Calculated maximum shift of a host atom and outward shift of the neighbours are tabulated for 18 point defects in crystals that contain zinc. Calculations were done with SevenNet-0 in SevenNet.

| crystal | crystal structure | defect | max. shift of a host atom (Å) | mean outward shift of neighbours (Å) |
|---|---|---|---|---|
| Mg5Zn3O8 | C2/m | O vacancy (site 3 of 4), cell of 31 atoms | 0.54 | -0.078 |
| ZnHgS2 | R3m | S vacancy (next to 1 Hg and 3 Zn), cell of 27 atoms | 1.93 | -0.240 |
| Mg5ZnS6 | Cmmm | Mg vacancy (site 2 of 3), cell of 23 atoms | 0.09 | 0.052 |
| InGaZnO4 | Imma | O vacancy (next to 2 Ga, 1 In and 1 Zn), cell of 27 atoms | 0.89 | -0.065 |
| ZnCuO2 | P3m1 | Zn vacancy, cell of 35 atoms | 0.46 | 0.246 |
| Zn3CdSn2O8 | Pm | Zn vacancy (site 1 of 3), cell of 27 atoms | 1.79 | 0.101 |
| Mg2Zn2CdO5 | R3m | Zn vacancy (site 1 of 2), cell of 29 atoms | 0.40 | 0.341 |
| ZnSiAs2 | I-42d | As-on-Zn antisite, cell of 32 atoms | 0.07 | 0.067 |
| MgZn2O3 | I-4m2 | O vacancy (next to 4 Zn), cell of 29 atoms | 0.22 | -0.218 |
| ZnGa2O4 | spinel | Ga vacancy, cell of 27 atoms | 0.21 | 0.184 |
| Mg4ZnO5 | C2/m | O vacancy (next to 4 Mg and 2 Zn), cell of 29 atoms | 0.41 | -0.054 |
| MgZn3Cd2O6 | C222 | Mg-on-Zn antisite (site 2 of 2), cell of 24 atoms | 0.02 | -0.015 |
| ZnAu | CsCl type | Au vacancy, cell of 31 atoms | 0.08 | -0.084 |
| Mg2ZnO3 | P-3m1 | Mg-on-Zn antisite, cell of 48 atoms | 0.03 | -0.029 |
| ScZn3GaO6 | R3m | Zn vacancy (site 3 of 3), cell of 32 atoms | 0.39 | 0.326 |
| MgZnW2O8 | P2 | O vacancy (site 3 of 4), cell of 23 atoms | 0.21 | 0.209 |
| ZnS | zinc blende | Zn vacancy, cell of 31 atoms | 0.06 | -0.047 |
| Mg5ZnO6 | Cm | Mg vacancy (site 4 of 5), cell of 35 atoms | 0.22 | 0.194 |

The S vacancy in ZnHgS2 has the largest maximum shift of a host atom in the table, at 1.93 Å. The Mg-on-Zn antisite in MgZn3Cd2O6 has the smallest, at 0.02 Å. Knowing the maximum shift of a host atom of a crystal here says little about its outward shift of the neighbours.